### Table of mean nearest-neighbour distance, lattice parameter c, density and formation energy for crystals of space group P3_212

The values below were calculated, not measured. They cover mean nearest-neighbour distance, lattice parameter c, density and formation energy for 7 crystals of space group P3_212 and were obtained with PBEsol in VASP.

| crystal | mean nearest-neighbour distance (Å) | c (Å) | density (g/cm³) | formation energy (eV/atom) |
|---|---|---|---|---|
| AlMoSi | 2.573 | 6.57 | 5.94 | -0.4572 |
| TaSiGe | 2.608 | 6.64 | 10.35 | -0.4234 |
| AlMoGe | 2.613 | 6.66 | 7.32 | -0.3173 |
| MoSiGe | 2.596 | 6.67 | 7.76 | -0.3564 |
| TaGaSi | 2.632 | 6.70 | 10.12 | -0.3457 |
| TaSiAs | 2.637 | 6.73 | 10.26 | -0.3223 |
| TaSiSn | 2.735 | 6.97 | 10.49 | -0.1515 |

Where the lattice parameter c was larger, the mean nearest-neighbour distance was mostly larger too. Against this tendency, MoSiGe had a larger lattice parameter c than TaSiGe (6.67 Å and 6.64 Å) but a smaller mean nearest-neighbour distance (2.596 Å and 2.608 Å). The mean nearest-neighbour distance ranged from 2.573 Å for AlMoSi to 2.735 Å for TaSiSn.